## Calculated gap between filled and empty levels and defect formation energy of silicon vacancies in crystals that contain nitrogen

The table lists the gap between filled and empty levels and defect formation energy of 8 silicon vacancies in crystals that contain nitrogen, calculated with PBEsol in Quantum ESPRESSO 7.5.

| crystal | crystal structure | defect | gap between filled and empty levels (eV) | defect formation energy (eV) |
|---|---|---|---|---|
| HfSi2N4 | R3m | Si vacancy (3-fold site), cell of 27 atoms | 1.991 | 5.4 |
| Si5SnN8 | Pm | Si vacancy (site 2 of 5), cell of 27 atoms | 1.738 | 7.2 |
| Si2GeSn3N8 | Imm2 | Si vacancy, cell of 27 atoms | 1.597 | 7.0 |
| MgSiN2 | I-42d | Si vacancy, cell of 31 atoms | 0.244 | 11.8 |
| Si2GeN4 | Pm | Si vacancy (site 1 of 4), cell of 27 atoms | 0.000 | 11.8 |
| Si3Ge3N8 | Pm | Si vacancy (site 1 of 3), cell of 27 atoms | 0.000 | 11.8 |
| Si5GeN8 | I-4 | Si vacancy (site 2 of 2), cell of 27 atoms | 0.000 | 10.5 |
| ZnSiN2 | R-3m | Si vacancy, cell of 27 atoms | 0.000 | 7.6 |

The gap between filled and empty levels mostly falls as the defect formation energy rises: a higher defect formation energy tends to mean a smaller gap between filled and empty levels. The Si vacancy in MgSiN2 and the Si vacancy in ZnSiN2 run against this: the Si vacancy in MgSiN2 has the higher defect formation energy (11.8 eV against 7.6 eV), yet its gap between filled and empty levels is larger (0.244 eV against 0.000 eV). All defects are neutral. Their energies assume that atoms are exchanged with the pure elements.